For this exercise we took 8 crystals of space group R-3m and calculated their formation energy and maximum atomic spin moment with PBE, using GPAW. The results are in the table. The column with the mean atomic mass was taken from the formulas, not from the calculations.

<table>
<tr><th>crystal</th><th>formation energy (eV/atom)</th><th>mean atomic mass (u)</th><th>max. spin moment of an atom (μB)</th></tr>
<tr><td>Mn2CdFe4Pb</td><td>0.4459</td><td>81.61</td><td>2.60</td></tr>
<tr><td>GaFe2Ag4Si</td><td>0.3412</td><td>80.12</td><td>2.83</td></tr>
<tr><td>Nb2Co3Ag</td><td>0.1683</td><td>78.41</td><td>1.36</td></tr>
<tr><td>Mn2GaAg4Sn</td><td>0.1419</td><td>91.22</td><td>3.82</td></tr>
<tr><td>CrMoC2</td><td>0.0823</td><td>42.99</td><td>1.77</td></tr>
<tr><td>Fe4CoNi2</td><td>0.0213</td><td>57.10</td><td>2.77</td></tr>
<tr><td>Mn3Co3S8</td><td>−0.5335</td><td>42.72</td><td>2.78</td></tr>
<tr><td>ZnNiO2</td><td>−0.9038</td><td>39.02</td><td>1.57</td></tr>
</table>

The formation energy was highest for Mn2CdFe4Pb at 0.4459 eV/atom and lowest for ZnNiO2 at −0.9038 eV/atom. Next we compared the formation energy with the mean atomic mass. Crystals with a higher formation energy mostly had a higher mean atomic mass as well, though not in every case. Not all crystals followed this. Compared with Mn2GaAg4Sn, GaFe2Ag4Si had a higher formation energy, 0.3412 eV/atom against 0.1419 eV/atom, and still a lower mean atomic mass, 80.12 u against 91.22 u. Averaged over the 3 crystals that contain iron, the formation energy was 0.2695 eV/atom. Averaged over the others, it was −0.2090 eV/atom.